Calculated electron affinity and ionisation energy for films that contain indium

Using SIESTA 5.4.2 with optB88-vdW, electron affinity and ionisation energy were calculated for 8 films that contain indium. The table gives the results. All calculations start from structures relaxed with PBEsol.

| crystal | crystal structure | film | electron affinity (eV) | ionisation energy (eV) |
|---|---|---|---|---|
| GaIn2As3(100) | I-4m2 | 4.2 Å | 3.9 | 5.1 |
| AlGa2In2P5(010) | Imm2 | 6.0 Å | 5.0 | 5.3 |
| AlIn2Sb2N(11-20) | P3m1 | 6.2 Å | 4.6 | 4.7 |
| Ga2InP3(010) | Imm2 | 11.8 Å | 4.4 | 5.3 |
| InBiS3(010) | P2_1/m | 5.8 Å | 4.4 | 5.5 |
| InN(110) | zinc blende | 8.8 Å | 4.8 | 5.3 |
| GaIn2P3(11-20) | P3m1 | 8.1 Å | 3.9 | 5.3 |
| Ga2InAs3(11-20) | P3m1 | 4.1 Å | 3.6 | 5.2 |

The ionisation energy and the electron affinity do not follow each other in any clear way here. Averaged over the 5 crystals that contain gallium, the electron affinity is 4.2 eV, against 4.6 eV for the rest.